**Calculated maximum atomic spin moment, formation energy and lattice parameter a of crystals of space group Imma that contain oxygen**

The table holds calculated maximum atomic spin moment, formation energy and lattice parameter a for 17 crystals of space group Imma that contain oxygen. The method was PBE+U, and the program was VASP. Note the mean atomic mass column. It is taken from the formula, not from the calculations.

| crystal | max. spin moment of an atom (μB) | formation energy (eV/atom) | mean atomic mass (u) | a (Å) |
|---|---|---|---|---|
| LiHfCoO4 | 0.00 | -2.637 | 44.05 | 5.850 |
| LaV2BiO7 | 1.04 | -2.640 | 51.07 | 7.275 |
| LiNiSnO4 | 1.26 | -1.765 | 35.48 | 5.817 |
| ZnNiSnO4 | 1.78 | -1.793 | 43.83 | 6.066 |
| VTlW2O8 | 1.86 | -2.109 | 62.58 | 7.374 |
| LiVPtO4 | 1.89 | -1.906 | 45.28 | 5.984 |
| AlCo2O4 | 2.68 | -2.137 | 29.83 | 5.751 |
| V2Sb2O7 | 2.74 | -1.917 | 41.58 | 7.159 |
| NaCrRhO4 | 2.94 | -1.798 | 34.56 | 6.143 |
| LiMnCoO4 | 3.16 | -1.868 | 26.40 | 5.745 |
| NaScMnO4 | 3.18 | -2.620 | 26.70 | 6.038 |
| VCrCuO4 | 3.66 | -1.855 | 32.93 | 5.744 |
| GaFeBiO4 | 3.75 | -1.704 | 56.93 | 6.405 |
| LiMnSnO4 | 3.88 | -2.139 | 34.94 | 5.891 |
| MnTlNiO4 | 3.89 | -1.462 | 54.57 | 6.357 |
| LiMnIrO4 | 4.00 | -1.740 | 45.44 | 5.893 |
| ZnCrFeO4 | 4.29 | -2.013 | 33.89 | 6.005 |

Crystals with a higher mean atomic mass mostly have a larger lattice parameter a as well. Compare LiNiSnO4 and NaScMnO4. The mean atomic mass is higher for LiNiSnO4, 35.48 u against 26.70 u. Still, the lattice parameter a of LiNiSnO4 is smaller, 5.817 Å against 6.038 Å.

Split the table in two. The 5 crystals that contain vanadium have a mean lattice parameter a of 6.707 Å. The rest have 5.997 Å. Of all the crystals, VTlW2O8 has the largest lattice parameter a. It is 7.374 Å. At the other end stands VCrCuO4, with 5.744 Å. Keep in mind that calculations of this kind cannot tell us whether every crystal here can be made. Some are known only on paper.